Computed elastic constant C12, elastic constant C13, elastic constant C11 and formation energy for a set of crystals that contain hafnium

Listed below are 9 crystals that contain hafnium with their elastic constant C12, elastic constant C13, elastic constant C11 and formation energy, calculated in UPET 0.3.1 at the PET-OMat-S+D3(BJ) level.

```
crystal	C12 (GPa)	C13 (GPa)	C11 (GPa)	formation energy (eV/atom)
HfGe5N8 (R-3m)	102.6	95	437.7	-0.32
HfSiC2 (R3m)	93.6	100	283.6	-0.03
Hf3Si3N8 (P-6)	138.9	81	186.4	-1.27
HfPtS4 (P3m1)	42.9	14	156.2	-1.08
Hf2SeS3 (P3m1)	29.5	11	135.1	-1.61
Hf5Se2S8 (P-3m1)	28.6	12	133.9	-1.63
ZrHfSnSe6 (P3m1)	28.9	12	110.9	-1.02
ZrHfSnSe6 (P312)	34.6	15	97.7	-0.96
Hf2P2S (P-3m1)	47.2	75	62.0	-0.92
```

The formation energy ranges from -1.63 eV/atom for Hf5Se2S8 to -0.03 eV/atom for HfSiC2. The elastic constant C13 and the formation energy tend to rise together: where the elastic constant C13 is higher, the formation energy is mostly higher as well.

Hf3Si3N8 and ZrHfSnSe6 (P3m1) depart from this tendency. The elastic constant C13 of Hf3Si3N8 is higher (81 GPa against 12 GPa), but its formation energy is lower (-1.27 eV/atom against -1.02 eV/atom). Averaged over the 4 crystals that contain sulfur, the formation energy is -1.31 eV/atom. For the remaining crystals it is -0.72 eV/atom.